Density of states near the Fermi level and mean nearest-neighbour distance of crystals of three elements

Using SIESTA 5.4.2 with AM05, density of states near the Fermi level and mean nearest-neighbour distance were calculated for 16 crystals of three elements. The table gives the results.

| crystal | DOS within 0.2 eV of the Fermi level (states/eV per atom) | mean nearest-neighbour distance (Å) |
|---|---|---|
| Zr2Ti3N5 (R-3m) | 0.386 | 2.16 |
| NbSiC2 (P3m1) | 0.253 | 1.97 |
| TiMo3N2 (Imm2) | 0.386 | 2.07 |
| RbLi4La (P6/mmm) | 0.829 | 3.28 |
| Co3NiSi4 (R3) | 0.392 | 2.31 |
| SrMgH4 (P4/mmm) | 0.056 | 2.24 |
| Ti3NiS6 (R-3) | 0.355 | 2.36 |
| SrNi2Ge2 (I4/mmm) | 0.648 | 2.54 |
| Ti2MoN3 (Immm) | 0.441 | 2.09 |
| BaAlSi (P-6m2) | 0.550 | 2.84 |
| VAlGe (Fdd2) | 0.424 | 2.56 |
| GaCd3N (Pm-3m) | 0.571 | 2.47 |
| BaRu2P2 (I4/mmm) | 0.324 | 2.53 |
| SrCu2Ge2 (I4/mmm) | 0.310 | 2.62 |
| Cd2AsF (P-6m2) | 0.107 | 2.59 |
| Mn3GaN (Pm-3m) | 0.685 | 2.02 |

No clear relation between mean nearest-neighbour distance and density of states near the Fermi level shows up in this table. Between SrMgH4 (0.056 states/eV per atom) and RbLi4La (0.829 states/eV per atom) lies the whole spread of density of states near the Fermi level in this table.